The values of band gap, lattice parameter a and formation energy in this table are calculated, not measured. They come from r2SCAN+D3(BJ) runs in the unnamed code for 7 crystals of space group P-31m. The mean atomic mass needs no calculation. The formula fixes it.

| crystal | band gap (eV) | mean atomic mass (u) | a (Å) | formation energy (eV/atom) |
|---|---|---|---|---|
| HfTi2Se6 | 0.00 | 83.1 | 6.2614 | −1.3719 |
| Zn2Al7 | 0.00 | 35.5 | 4.8216 | 0.0270 |
| CaRu2O6 | 0.00 | 37.6 | 5.2051 | −1.5732 |
| ScSiTe3 | 0.83 | 91.2 | 7.0131 | −0.8139 |
| YSiTe3 | 1.14 | 100.0 | 7.2493 | −0.9177 |
| ScSiS3 | 1.33 | 33.8 | 6.1928 | −1.4832 |
| ScSiSe3 | 1.39 | 62.0 | 6.4780 | −1.2266 |

Sorting by lattice parameter a roughly sorts by mean atomic mass in the same direction. The match is not exact. ScSiS3 has a larger lattice parameter a than Zn2Al7, at 6.1928 Å against 4.8216 Å. Yet its mean atomic mass is lower, at 33.8 u against 35.5 u. HfTi2Se6 and ScSiS3 are close in lattice parameter a: 6.2614 Å and 6.1928 Å. In mean atomic mass they are far apart: 83.1 u and 33.8 u.